Values of band gaps for crystals that contain arsenic

Calculations with LDA in GPAW gave band gaps for 8 crystals that contain arsenic. The table collects the results. Before these calculations, all structures were relaxed with PBE. Unlike the other columns, the mean atomic mass follows directly from the formula.

| crystal | band gap (eV) | mean atomic mass (u) |
|---|---|---|
| In2SbAs (Pmc2_1) | 0.000 | 106.58 |
| FeBiAsS (P4/nmm) | 0.000 | 92.95 |
| Nb5As4 (I4/m) | 0.000 | 84.91 |
| Zn2As3I (C2/c) | 0.821 | 80.40 |
| Ga4SbAsP2 (Cm) | 0.000 | 67.19 |
| Ga2AsP (P3m1) | 0.579 | 61.34 |
| KMgAs (P4/nmm) | 0.919 | 46.11 |
| KMg4AsO3 (P-6m2) | 1.121 | 28.80 |

The table shows a tendency. As the mean atomic mass grows, the band gap mostly falls. Compare Zn2As3I with Ga4SbAsP2. The mean atomic mass of Zn2As3I is higher: 80.40 u against 67.19 u. The band gap of Zn2As3I is larger: 0.821 eV against 0.000 eV.